### Calculated band gap and formation energy of crystals of space group Cmmm that contain oxygen

The 8 crystals of space group Cmmm that contain oxygen considered here were each calculated with LDA, using ABINIT, and their band gap and formation energy are collected in the table.

```
crystal    band gap (eV)  formation energy (eV/atom)
VRuO4               0.00                       -2.07
Re3MoO12            0.00                       -2.08
NbRuO4              0.00                       -2.17
Si2SnPbO8           1.17                       -2.17
TaRuO4              0.00                       -2.28
HfSi2SnO8           3.09                       -2.90
HfGeO4              1.72                       -2.93
HfSnO4              2.47                       -2.96
```

Crystals that contain hafnium, 3 in number, show a mean band gap of 2.43 eV, while the others show 0.23 eV. The data suggest an inverse tendency: where the band gap is larger, the formation energy is usually lower. Si2SnPbO8 and TaRuO4 go against this tendency. Si2SnPbO8 has the larger band gap of the two (1.17 eV against 0.00 eV). Yet its formation energy is higher: -2.17 eV/atom against -2.28 eV/atom.